Crystals that contain aluminium: band gap and effective hole mass

Here are 13 crystals that contain aluminium, each with its band gap and effective hole mass. The numbers come from calculations with optB88-vdW, run in VASP. The geometries used here were relaxed in advance with r2SCAN.

\begin{tabular}{lrr}
\hline
crystal & band gap (eV) & hole mass (mₑ) \\
\hline
ScAl2InO6 (Cm) & 2.8 & 2.176 \\
AlAgSnTe4 (I-4) & 0.7 & 0.214 \\
Sc2AlGaN4 (P3m1) & 2.7 & 3.614 \\
Sc2AlN3 (Immm) & 0.5 & 0.399 \\
Al7GaP8 (Pm) & 1.8 & 0.424 \\
Al2Ga2As3P (P-4m2) & 1.2 & 0.195 \\
AlIn2N3 (Immm) & 1.0 & 0.543 \\
Y2AlN3 (Immm) & 0.7 & 0.438 \\
AlPO4 (I-4) & 5.7 & 4.549 \\
AlIn3N4 (Pm) & 0.4 & 0.185 \\
Al3Sb2As (I-4m2) & 1.0 & 0.187 \\
ScAlIn2N4 (I-4m2) & 0.8 & 0.855 \\
ScAl4GaIn2O12 (P1) & 2.5 & 6.087 \\
\hline
\end{tabular}

As a rule, the effective hole mass is larger where the band gap is larger. The tendency does not hold for Al2Ga2As3P and Y2AlN3. Of the two, Al2Ga2As3P has the larger band gap, at 1.2 eV compared with 0.7 eV. But its effective hole mass of 0.195 mₑ is smaller than the 0.438 mₑ of Y2AlN3.